The table covers 16 crystals of two elements. Each row gives density of states near the Fermi level, orbital moment of the most magnetic element and formation energy as calculated with PBEsol, using VASP 6.6.1.

```json
[
  {"crystal": "Ni2Pd (CdI2 type)", "DOS within 0.2 eV of the Fermi level (states/eV per atom)": 1.7, "orbital moment of the most magnetic element (μB)": 0.0639, "formation energy (eV/atom)": 0.078},
  {"crystal": "Ni5Cu3 (R-3m)", "DOS within 0.2 eV of the Fermi level (states/eV per atom)": 1.2, "orbital moment of the most magnetic element (μB)": 0.0344, "formation energy (eV/atom)": 0.022},
  {"crystal": "CoNi (P4/nmm)", "DOS within 0.2 eV of the Fermi level (states/eV per atom)": 1.3, "orbital moment of the most magnetic element (μB)": 0.0700, "formation energy (eV/atom)": 0.004},
  {"crystal": "CrNi5 (Cmmm)", "DOS within 0.2 eV of the Fermi level (states/eV per atom)": 1.5, "orbital moment of the most magnetic element (μB)": 0.0078, "formation energy (eV/atom)": -0.006},
  {"crystal": "NbFe3 (Cu3Au type)", "DOS within 0.2 eV of the Fermi level (states/eV per atom)": 1.1, "orbital moment of the most magnetic element (μB)": 0.0410, "formation energy (eV/atom)": -0.029},
  {"crystal": "MnNi5 (Cmmm)", "DOS within 0.2 eV of the Fermi level (states/eV per atom)": 1.2, "orbital moment of the most magnetic element (μB)": 0.0122, "formation energy (eV/atom)": -0.054},
  {"crystal": "FeSn (P6/mmm)", "DOS within 0.2 eV of the Fermi level (states/eV per atom)": 0.9, "orbital moment of the most magnetic element (μB)": 0.0568, "formation energy (eV/atom)": -0.064},
  {"crystal": "TaFe3 (Cu3Au type)", "DOS within 0.2 eV of the Fermi level (states/eV per atom)": 1.1, "orbital moment of the most magnetic element (μB)": 0.0476, "formation energy (eV/atom)": -0.078},
  {"crystal": "FeNi3 (Cu3Au type)", "DOS within 0.2 eV of the Fermi level (states/eV per atom)": 0.7, "orbital moment of the most magnetic element (μB)": 0.0622, "formation energy (eV/atom)": -0.079},
  {"crystal": "Mn3Ge (P6_3/mmc)", "DOS within 0.2 eV of the Fermi level (states/eV per atom)": 1.3, "orbital moment of the most magnetic element (μB)": 0.0128, "formation energy (eV/atom)": -0.095},
  {"crystal": "MnPd7 (Cmmm)", "DOS within 0.2 eV of the Fermi level (states/eV per atom)": 1.5, "orbital moment of the most magnetic element (μB)": 0.0136, "formation energy (eV/atom)": -0.096},
  {"crystal": "MnGe2 (I4/mcm)", "DOS within 0.2 eV of the Fermi level (states/eV per atom)": 0.6, "orbital moment of the most magnetic element (μB)": 0.0212, "formation energy (eV/atom)": -0.121},
  {"crystal": "CrPt5 (Cmmm)", "DOS within 0.2 eV of the Fermi level (states/eV per atom)": 1.4, "orbital moment of the most magnetic element (μB)": 0.1709, "formation energy (eV/atom)": -0.168},
  {"crystal": "Fe6Si (R-3m)", "DOS within 0.2 eV of the Fermi level (states/eV per atom)": 0.9, "orbital moment of the most magnetic element (μB)": 0.0389, "formation energy (eV/atom)": -0.216},
  {"crystal": "MnPt5 (Cmmm)", "DOS within 0.2 eV of the Fermi level (states/eV per atom)": 1.1, "orbital moment of the most magnetic element (μB)": 0.0394, "formation energy (eV/atom)": -0.218},
  {"crystal": "Mn3Si (P6_3/mmc)", "DOS within 0.2 eV of the Fermi level (states/eV per atom)": 1.4, "orbital moment of the most magnetic element (μB)": 0.0142, "formation energy (eV/atom)": -0.271}
]
```

CrPt5 has the highest orbital moment of the most magnetic element in the table, 0.1709 μB, and CrNi5 the lowest, 0.0078 μB. Here the density of states near the Fermi level and the orbital moment of the most magnetic element seem unrelated, at least in any way the table makes clear. The crystals that contain manganese (6 of them) have a mean orbital moment of the most magnetic element of 0.0189 μB, the others one of 0.0593 μB.